**Crystals of three elements: volume per atom, median optical transition energy and density**

For 7 crystals of three elements we calculated the volume per atom, median optical transition energy and density with HSE06, running VASP, and the results are summarised below.

```
crystal                   volume per atom (Å³)  median optical transition energy (eV)  density (g/cm³)
Sc2Ge2O7 (C2/m)                         12.493                                   11.2              4.2
Ca4H7F (P-43m)                          13.373                                    8.3              1.9
MgSiO3 (R-3)                             8.728                                   15.6              3.8
CaHF (P4_222)                           13.531                                   10.6              2.5
Mg5CdO6 (P-6m2)                         11.961                                   11.8              3.8
ScB3N4 (Amm2)                            8.089                                    8.6              3.4
KCdF3 (cubic perovskite)                17.365                                   16.3              4.0
```

The highest median optical transition energy belongs to KCdF3 (16.3 eV), the lowest median optical transition energy to Ca4H7F (8.3 eV). Crystals with a higher density tend to have a higher median optical transition energy as well. Compare Sc2Ge2O7 and MgSiO3: 4.2 g/cm³ against 3.8 g/cm³ for the density, but 11.2 eV against 15.6 eV for the median optical transition energy, so the median optical transition energy of Sc2Ge2O7 is lower despite its higher density.